**Band gap and surface energy of films that contain aluminium**

For 8 films that contain aluminium, the band gap and surface energy listed here come from calculations with PBE, carried out in the unnamed code.

| crystal | crystal structure | film | band gap (eV) | surface energy (J/m²) |
|---|---|---|---|---|
| AlCo(001) | P2_13 | 4.6 Å | 0.00 | 1.943 |
| KAlF4(100) | I-4m2 | 14.6 Å | 6.17 | 0.166 |
| TiAl4(11-20) | R-3m | 4.4 Å | 0.00 | 1.171 |
| HfNbAlC(10-10) | P-3m1 | 8.3 Å | 0.00 | 2.528 |
| TiAlCu2(110) | P4mm | 6.2 Å | 0.00 | 1.538 |
| TiTaAlC(11-20) | P-3m1 | 6.2 Å | 0.00 | 2.588 |
| Al2GaAs2P(010) | Cm | 6.0 Å | 0.41 | 0.768 |
| NbAlO4(100) | C2/m | 17.5 Å | 3.21 | 1.374 |

The surface energy spans a range from 0.166 J/m² for KAlF4(100) up to 2.588 J/m² for TiTaAlC(11-20). There is a general trend linking the two properties. Crystals whose band gap is larger mostly have a surface energy that is lower. Not every crystal follows suit. Although NbAlO4(100) exceeds TiAl4(11-20) in band gap, with 3.21 eV against 0.00 eV, its surface energy of 1.374 J/m² is higher than that of TiAl4(11-20), which is 1.171 J/m².